This data set lists the surface energy, work function and band gap of 8 films that contain magnesium, all calculated with r2SCAN in the unnamed plane-wave code.

| crystal | crystal structure | film | surface energy (J/m²) | work function (eV) | band gap (eV) |
|---|---|---|---|---|---|
| Mg2Pt(101) | I4/mcm | 18.9 Å | 1.223 | 3.88 | 0.0 |
| MgZnO2(100) | Cmmm | 11.8 Å | 3.191 | 6.04 | 0.0 |
| MgAl2Cu(001) | Cmcm | 7.0 Å | 1.559 | 4.03 | 0.0 |
| MgIn3(100) | I4/mmm | 9.2 Å | 0.520 | 4.13 | 0.0 |
| MgCu4P2(001) | P4_2/mnm | 9.3 Å | 0.984 | 4.87 | 0.0 |
| YMgAg(10-10) | P-62m | 19.6 Å | 1.240 | 3.21 | 0.0 |
| MgAl(10-10) | R-3m | 8.8 Å | 0.774 | 3.83 | 0.0 |
| MgSc(110) | CsCl type | 7.6 Å | 1.180 | 3.92 | 0.0 |

Among the crystals listed, the highest surface energy belongs to MgZnO2(100) (3.191 J/m²) and the lowest surface energy to MgIn3(100) (0.520 J/m²). The surface energies do not follow the work functions in any clear way across this set.